**Longitudinal speed of sound, formation energy and Debye temperature of crystals that contain selenium**

To get a feel for how such data can be read, we start from a table of 6 crystals that contain selenium. Their longitudinal speed of sound, formation energy and Debye temperature were calculated with PBEsol in the unnamed plane-wave code.

| crystal | longitudinal speed of sound (km/s) | formation energy (eV/atom) | elastic Debye temperature (K) |
|---|---|---|---|
| GaCuHg2Se4 (I-4) | 3.51 | -0.3319 | 195.7 |
| AlPSe2S2 (C2) | 3.60 | -0.4673 | 243.8 |
| ZnSe (R3m) | 4.38 | -0.6671 | 272.1 |
| NaYSeS (Cm) | 4.58 | -1.8069 | 311.4 |
| Nb4SeS3 (P-6m2) | 6.63 | -0.9997 | 491.9 |
| Mg3SeO6 (R-3) | 7.87 | -2.0099 | 689.6 |

Of all the crystals listed, Mg3SeO6 has the highest Debye temperature (689.6 K) and GaCuHg2Se4 the lowest (195.7 K). We can check that there are no exceptions here: the crystals stand in the same order whether we sort them by Debye temperature or by longitudinal speed of sound.